Calculated lattice parameter b and band gap of crystals of space group P2_1/m that contain lead

All entries in the table come from PBEsol calculations in the unnamed code and give the lattice parameter b and band gap of 6 crystals of space group P2_1/m that contain lead.

```
crystal     b (Å)  band gap (eV)
ZnPbO2     3.6387            1.7
PbSeO3     5.5325            2.8
PbSO3      5.3242            3.2
Pb4TeSe2S  4.3302            0.3
PbTiO3     3.8164            3.0
SiSn2Pb    4.4482            0.0
```

No clear trend connects lattice parameter b with band gap in this set. Values of lattice parameter b range from 3.6387 Å for ZnPbO2 to 5.5325 Å for PbSeO3.